**Density of states near the Fermi level and volume per atom across crystals that contain hafnium**

I ran PBEsol calculations in GPAW 26.7.0 for 17 crystals that contain hafnium. The table gives their density of states near the Fermi level and volume per atom. The mean atomic mass is simply taken from the composition. These results do not tell us which of the crystals can be made. Some have never been made and exist only on paper.

\begin{tabular}{lrrr}
\hline
crystal & DOS within 0.2 eV of the Fermi level (states/eV per atom) & mean atomic mass (u) & volume per atom (Å³) \\
\hline
HfIn (Pnma) & 0.6 & 146.66 & 21.9 \\
Hf3Bi2S3 (P-62m) & 0.2 & 131.20 & 23.4 \\
HfWSi (half-Heusler) & 0.9 & 130.14 & 19.2 \\
ZrHfCr2W2 (Imm2) & 0.5 & 123.56 & 16.3 \\
Hf2GaSi (Pmn2\_1) & 0.5 & 113.70 & 17.6 \\
HfP (rock salt) & 0.4 & 104.73 & 17.5 \\
BaHfGe2Cl (Cc) & 0.4 & 99.31 & 25.7 \\
HfTa2W2C5 (C2/m) & 0.3 & 96.81 & 10.9 \\
HfZn3 (Cu3Au type) & 0.6 & 93.66 & 15.7 \\
ZrHf2C2N (P3m1) & 0.2 & 81.04 & 12.2 \\
ZrHf2C3 (I4/mmm) & 0.1 & 80.71 & 12.4 \\
HfWSi4 (Amm2) & 0.4 & 79.11 & 14.9 \\
HfNbPb2O6 (Fm-3m) & 0.4 & 78.18 & 13.6 \\
ScHfCo4 (F-43m) & 1.1 & 76.53 & 12.9 \\
ZrHfC2 (P4/nmm) & 0.1 & 73.43 & 12.5 \\
HfNb3Si4 (Pmmm) & 0.5 & 71.19 & 15.8 \\
ZrHfTiN3 (P3m1) & 0.3 & 59.93 & 10.9 \\
\hline
\end{tabular}

Averaged over the 4 crystals that contain carbon, the volume per atom is 12.0 Å³. For the rest it is 17.3 Å³. Crystals with a larger volume per atom mostly have a higher mean atomic mass as well. It is a tendency, not a strict rule. Against this, HfNb3Si4 has a larger volume per atom than HfTa2W2C5 (15.8 Å³ against 10.9 Å³). Its mean atomic mass, 71.19 u, is lower than that of HfTa2W2C5, 96.81 u.